The table below lists the effective electron mass and band gap of 9 crystals of three elements, calculated with LDA in ABINIT. The geometries were not relaxed in these calculations but taken from an earlier relaxation with PBE. The column for mean atomic mass requires no calculation of the kind described above. It is determined by the formula.

```
crystal                    electron mass (mₑ)  band gap (eV)  mean atomic mass (u)
Li6TeO6 (R-3)                            0.76           3.05                  20.4
TiSiO4 (F-43m)                           3.66           3.99                  23.3
TiSiO4 (P-42_1m)                         2.00           1.49                  23.3
Ti2SnO6 (C222)                           1.70           3.31                  34.5
Sc3InN4 (Cmmm)                           0.29           0.70                  38.2
WSO6 (R-3)                               1.03           1.90                  39.0
CaZn2N2 (P-3m1)                          0.10           0.63                  39.8
MgTlH3 (cubic perovskite)                0.24           0.69                  46.3
NaBiO2 (R-3m)                            0.34           0.93                  66.0
```

Of the crystals in the table, TiSiO4 (F-43m) has the largest band gap (3.99 eV) and CaZn2N2 the smallest (0.63 eV). Crystals with a larger band gap tend to have a larger effective electron mass as well. Comparing Li6TeO6 with TiSiO4 (P-42_1m) gives a counterexample. The band gap is larger for Li6TeO6 (3.05 eV against 1.49 eV), while the effective electron mass is smaller (0.76 mₑ against 2.00 mₑ). The mean band gap is 2.44 eV among the 6 crystals that contain oxygen and 0.67 eV among those that do not.